We calculated the elastic constant C44, lattice parameter a and formation energy of 7 crystals of space group P-42m with MACE-MPA-0, using MACE 0.3.16, and the results are collected in the following table.

| crystal | C44 (GPa) | a (Å) | formation energy (eV/atom) |
|---|---|---|---|
| ScAl2GaN4 | 119 | 4.5353 | -1.20 |
| AlGaIn2N4 | 85 | 4.7042 | -0.43 |
| Si6GeSn | 45 | 5.6381 | 0.08 |
| AlGaIn2P4 | 49 | 5.7264 | -0.37 |
| AlGaIn2As4 | 38 | 5.9512 | -0.31 |
| Ga2FeTe4 | 25 | 6.0377 | -0.21 |
| AlGaIn2Sb4 | 29 | 6.3945 | -0.14 |

The highest elastic constant C44 in the table is that of ScAl2GaN4, at 119 GPa, whereas Ga2FeTe4, at 25 GPa, has the lowest. Crystals with a larger lattice parameter a tend to have a lower elastic constant C44. One departure from the trend involves AlGaIn2P4 and Si6GeSn: AlGaIn2P4 has the larger lattice parameter a of the two (5.7264 Å versus 5.6381 Å) but the higher elastic constant C44 (49 GPa versus 45 GPa).